### Band gap, formation energy and shear modulus of crystals of four elements

Table lists 11 crystals of four elements with band gap, formation energy and shear modulus, calculated with PBE in the unnamed code. The mean atomic mass column comes from the formula, not from the calculations.

| crystal | structure | band gap (eV) | mean atomic mass (u) | formation energy (eV/atom) | shear modulus (GPa) |
|---|---|---|---|---|---|
| NaLaZr2O6 | P4/mmm | 3.17 | 44.0 | -3.135 | 75.01 |
| ScBSO2 | Cc | 3.08 | 24.0 | -2.326 | 46.29 |
| ScAlGaN3 | C2/c | 2.00 | 30.6 | -0.949 | 133.60 |
| HfSiGe2O8 | Pmmm | 1.37 | 40.0 | -2.149 | 116.34 |
| Al2Ga3AsP4 | R3m | 1.33 | 46.2 | -0.487 | 47.43 |
| GaIn3Cd2O8 | R-3m | 0.96 | 54.8 | -1.466 | 46.84 |
| Zn2CdSb2P4 | P-42m | 0.00 | 67.8 | 0.165 | 9.84 |
| Li4GaBSb2 | R-3m | 0.00 | 44.0 | 0.004 | 22.75 |
| NiRuSiSn | Pmn2_1 | 0.00 | 76.6 | -0.338 | 59.74 |
| Al4AsPS3 | P-6m2 | 0.00 | 34.4 | -0.453 | 14.67 |
| Li2MnCoP2 | P-4m2 | 0.00 | 31.6 | -0.686 | 49.26 |

- 4 crystals contain oxygen. Their mean band gap is 2.15 eV, against 0.48 eV for the rest.
- Crystals with a larger band gap mostly have a lower formation energy.
- Counterexample: band gap of ScAlGaN3 is larger than that of HfSiGe2O8 (2.00 eV, 1.37 eV), yet the formation energy of ScAlGaN3 is higher (-0.949 eV/atom, -2.149 eV/atom).

These calculations do not show whether all of these crystals can be made. Some exist only on paper.